The following table contains the effective electron mass and density of 12 crystals that contain oxygen. None of the values are measured. They were obtained from calculations with PBEsol in SIESTA.

```
crystal,structure,electron mass (mₑ),density (g/cm³)
SnO2,I4_1/amd,0.21,5.83
MgIn2O4,spinel,0.23,5.75
ZrSnPb2O6,Cm,0.34,8.37
Na2CaSiO4,I-42m,0.44,2.94
Sr2CaMoO6,Fm-3m,0.78,4.87
NbVWO8,Cm,0.84,5.18
HfTiO4,Cmmm,0.95,7.07
Ba2TaBiO6,Pmm2,1.01,7.22
LaLuO3,P3m1,1.16,8.38
HfTiO4,I4_1md,1.18,7.07
BaSrO4,C2/m,1.27,4.22
Cs3NbO8,I-42m,1.70,4.68
```

The values of density span the interval between Na2CaSiO4, at 2.94 g/cm³, and LaLuO3, at 8.38 g/cm³. For the crystals listed, the effective electron mass and the density appear to vary independently of each other.